Crystals of four elements: volume per atom and maximum atomic spin moment

All the values in the table below come from calculations, not measurements: PBE+U in VASP was used to work out the volume per atom and maximum atomic spin moment of 17 crystals of four elements.

| crystal | structure | volume per atom (Å³) | max. spin moment of an atom (μB) |
|---|---|---|---|
| Eu2MgCdP3 | C2/m | 23.88 | 6.73 |
| Cs4SrMn3F12 | R-3m | 19.92 | 4.67 |
| Y3Mn2Bi3O14 | R-3m | 13.82 | 4.65 |
| Hf2MnCdO6 | Pmc2_1 | 12.37 | 4.62 |
| La2MnPtO6 | P2_1/c | 13.29 | 4.51 |
| K4Na5Fe3F18 | P-3m1 | 15.47 | 4.43 |
| MnFe3Cu4O8 | R-3m | 11.89 | 4.29 |
| LiFeCuO2 | Pnma | 10.94 | 3.68 |
| Mg2Mn2CrO8 | Pmn2_1 | 10.64 | 3.13 |
| Li4Cr3AlO8 | C2 | 8.96 | 2.92 |
| Na2VCoF7 | C2/m | 13.43 | 2.80 |
| Ba2CoSi2O7 | P-42_1m | 15.65 | 2.72 |
| CoAu2GeO4 | Pc | 15.73 | 2.69 |
| TlNiOF3 | P2_1 | 13.62 | 1.80 |
| K3Nb3Ni2O12 | P31m | 16.20 | 1.78 |
| Cd3CoNiO6 | R-3c | 12.58 | 1.44 |
| Cs2VCuO4 | Cmc2_1 | 21.12 | 0.00 |

Of the crystals in the table, Eu2MgCdP3 has the largest volume per atom, at 23.88 Å³, and Li4Cr3AlO8 has the smallest, at 8.96 Å³. There is no clear link between the volume per atom and the maximum atomic spin moment among these crystals. Two crystals can share nearly the same volume per atom and still differ in maximum atomic spin moment: Y3Mn2Bi3O14 has 13.82 Å³ and 4.65 μB, while TlNiOF3 has 13.62 Å³ and 1.80 μB. The 13 crystals that contain oxygen have a mean volume per atom of 13.60 Å³, while the rest have a mean of 18.18 Å³.